# Calculated band gap and Poisson's ratio of crystals that contain oxygen

Values of band gap and Poisson's ratio for 6 crystals that contain oxygen are given below. They were calculated with the unnamed code at the r2SCAN level.

| crystal | band gap (eV) | Poisson's ratio |
|---|---|---|
| Mg4HfSiO8 (F-43m) | 5.184 | 0.30 |
| CsLiMoO4 (F-43m) | 4.911 | 0.33 |
| LaLuAl2O6 (P-3m1) | 3.940 | 0.33 |
| TiSnO4 (Cmmm) | 2.211 | 0.29 |
| Ti3GeO8 (C2/m) | 1.855 | 0.28 |
| NaCoO2 (R-3m) | 1.781 | 0.23 |

Mg4HfSiO8 has the largest band gap in the table, at 5.184 eV. NaCoO2 has the smallest, at 1.781 eV. Crystals with a higher Poisson's ratio mostly have a larger band gap as well. An exception: LaLuAl2O6 has a higher Poisson's ratio than Mg4HfSiO8 (0.33 against 0.30), yet its band gap of 3.940 eV is smaller than the 5.184 eV of Mg4HfSiO8.